## Point defects in crystals that contain silicon and their calculated distance to the site's neighbours and maximum atomic spin moment

The following table summarises the distance to the site's neighbours and maximum atomic spin moment obtained so far for 11 point defects in crystals that contain silicon. Every value comes from a calculation with PBE, run in VASP.

```
crystal	crystal structure	defect	mean distance to neighbours (Å)	max. spin moment of an atom (μB)
FeCo2Si	Heusler	25% Ge	2.48	2.792
CoMoSi	half-Heusler	12.5% Al	2.47	0.434
SiS2	I-42d	6.25% As	2.38	0.362
OsSi	P2_13	12.5% Co	2.37	0.753
TiSi2O6	C2	16.7% P	2.32	0.355
SnSiO4	Cmmm	P-doped, cell of 24 atoms	2.26	0.346
SiGeN2O	Cm	25% Bi	2.19	0.250
Hf3Si3N8	R3	6.25% C	1.91	0.364
SiGeO4	I-4	Ga-doped, +2.25% biaxial strain in the (001) plane, cell of 24 atoms	1.84	0.170
HfSiO4	F-43m	Ga-doped, cell of 24 atoms	1.83	0.101
SiO2	P3_221	11.1% Al	1.74	0.166
```

The table suggests that a larger distance to the site's neighbours goes, more often than not, with a larger maximum atomic spin moment. Against this trend, TiSi2O6 with 16.7% P combines a larger distance to the site's neighbours than Hf3Si3N8 with 6.25% C (2.32 Å versus 1.91 Å) with a maximum atomic spin moment that is smaller (0.355 μB versus 0.364 μB). Taking the mean maximum atomic spin moment separately, we obtain 0.231 μB for the 6 crystals that contain oxygen and 0.941 μB for all others.